For 7 films that contain yttrium, electron affinity, band gap and ionisation energy were calculated with RPBE, using SIESTA. The table gives the results. The crystal structures were relaxed beforehand with PBEsol.

| crystal | crystal structure | film | electron affinity (eV) | band gap (eV) | ionisation energy (eV) |
|---|---|---|---|---|---|
| YScN2(010) | C2/m | 5.0 Å | 2.19 | 0.24 | 2.43 |
| YSc2N3(110) | I4/mmm | 4.6 Å | 2.08 | 0.37 | 2.46 |
| YCrO3(100) | Pnma | 11.1 Å | 3.15 | 0.58 | 3.74 |
| YSc2InN4(100) | I-4m2 | 6.9 Å | 2.33 | 0.95 | 3.29 |
| Y2AlInN4(11-20) | P3m1 | 7.2 Å | 1.98 | 1.40 | 3.38 |
| LaLuY2O6(11-20) | P3m1 | 7.4 Å | 0.69 | 3.15 | 3.85 |
| YNbO4(001) | P2/c | 5.3 Å | 2.72 | 4.13 | 6.85 |

Mostly, the ionisation energy is higher in crystals whose band gap is larger. The tendency does not always hold. For YSc2InN4(100), the band gap is larger than for YCrO3(100) (0.95 eV against 0.58 eV), and still its ionisation energy is lower (3.29 eV against 3.74 eV). Of the crystals listed, 3 contain oxygen. For them the band gap averages 2.62 eV. The remaining crystals average 0.74 eV. The band gap ranges from 0.24 eV for YScN2(010) to 4.13 eV for YNbO4(001).